**Computed electron affinity and minimum direct gap for a set of sheets that contain aluminium**

Table 1 gives calculated values of electron affinity and minimum direct gap for 9 sheets that contain aluminium. The calculations used r2SCAN+D3(BJ) and were run in VASP.

```
crystal            form  electron affinity (eV)  minimum direct gap (eV)
MgAl2H8        3 layers                   2.845                     5.57
Mg2Al2Se5  single layer                   3.108                     2.03
AlCl3          3 layers                   2.139                     6.08
AlClO      single layer                   1.262                     7.22
AlIn2Se3       2 layers                   3.944                     2.01
AlHO2          3 layers                   0.695                     5.20
AlTe           2 layers                   3.160                     2.15
AlSe           3 layers                   3.446                     2.68
ScAlCl6        2 layers                   4.042                     4.34
```

Crystals with a larger minimum direct gap tend to have a smaller electron affinity. ScAlCl6 runs against this tendency when compared with Mg2Al2Se5. Its minimum direct gap is larger, with 4.34 eV as opposed to 2.03 eV. Its electron affinity, however, is larger, with 4.042 eV as opposed to 3.108 eV. Of the crystals listed, ScAlCl6 has the largest electron affinity, at 4.042 eV. The smallest electron affinity belongs to AlHO2, at 0.695 eV. Averaged over the 3 crystals that contain selenium, the electron affinity is 3.499 eV. For the rest of the table the mean is 2.357 eV.